Calculated mean nearest-neighbour distance and surface energy for films that contain cadmium

Below are 15 films that contain cadmium. We calculated their mean nearest-neighbour distance and surface energy with PET-MAD-S 1.6, using UPET.

```json
[
  {"crystal": "ZnCdTe2(11-20)", "crystal structure": "P3m1", "film": "8.8 Å", "mean nearest-neighbour distance (Å)": 2.6541, "surface energy (J/m²)": 0.24},
  {"crystal": "Cd2TeSe(11-20)", "crystal structure": "P3m1", "film": "11.3 Å", "mean nearest-neighbour distance (Å)": 2.6683, "surface energy (J/m²)": 0.25},
  {"crystal": "ZnCdAsI(11-20)", "crystal structure": "R3m", "film": "6.6 Å", "mean nearest-neighbour distance (Å)": 2.4861, "surface energy (J/m²)": 0.25},
  {"crystal": "Cd4Te3Se(11-20)", "crystal structure": "R3m", "film": "9.2 Å", "mean nearest-neighbour distance (Å)": 2.7252, "surface energy (J/m²)": 0.27},
  {"crystal": "Cd3Hg3TeSe2S3(10-10)", "crystal structure": "P31m", "film": "6.4 Å", "mean nearest-neighbour distance (Å)": 2.4958, "surface energy (J/m²)": 0.27},
  {"crystal": "CdHgTeSe(11-20)", "crystal structure": "R3m", "film": "6.8 Å", "mean nearest-neighbour distance (Å)": 2.6752, "surface energy (J/m²)": 0.27},
  {"crystal": "MgCdTeS(11-20)", "crystal structure": "P3m1", "film": "4.3 Å", "mean nearest-neighbour distance (Å)": 2.4890, "surface energy (J/m²)": 0.28},
  {"crystal": "Cd3HgTe3Se(11-20)", "crystal structure": "R3m", "film": "6.8 Å", "mean nearest-neighbour distance (Å)": 2.7329, "surface energy (J/m²)": 0.29},
  {"crystal": "Zn4CdSe5(100)", "crystal structure": "I-4m2", "film": "4.1 Å", "mean nearest-neighbour distance (Å)": 2.3920, "surface energy (J/m²)": 0.35},
  {"crystal": "LiCdSn(11-20)", "crystal structure": "P6_3/mmc", "film": "4.8 Å", "mean nearest-neighbour distance (Å)": 2.8921, "surface energy (J/m²)": 0.53},
  {"crystal": "V2Cd2O7(110)", "crystal structure": "C2/m", "film": "16.6 Å", "mean nearest-neighbour distance (Å)": 1.7992, "surface energy (J/m²)": 0.55},
  {"crystal": "SrCdSbF(100)", "crystal structure": "P4/nmm", "film": "4.4 Å", "mean nearest-neighbour distance (Å)": 2.5736, "surface energy (J/m²)": 0.56},
  {"crystal": "SrCdF4(11-20)", "crystal structure": "R-3m", "film": "5.9 Å", "mean nearest-neighbour distance (Å)": 2.3071, "surface energy (J/m²)": 0.65},
  {"crystal": "Cd2HgF6(100)", "crystal structure": "Immm", "film": "5.8 Å", "mean nearest-neighbour distance (Å)": 2.2945, "surface energy (J/m²)": 0.69},
  {"crystal": "ThCd3(0001)", "crystal structure": "P6_3/mmc", "film": "7.3 Å", "mean nearest-neighbour distance (Å)": 3.1376, "surface energy (J/m²)": 1.10}
]
```

The mean nearest-neighbour distance does not tell you much about the surface energy here. We see no clear trend. Take the 7 crystals that contain tellurium. On average, their surface energy is 0.27 J/m². The other crystals average 0.58 J/m². The surface energy is highest for ThCd3(0001) (1.10 J/m²) and lowest for ZnCdTe2(11-20) (0.24 J/m²).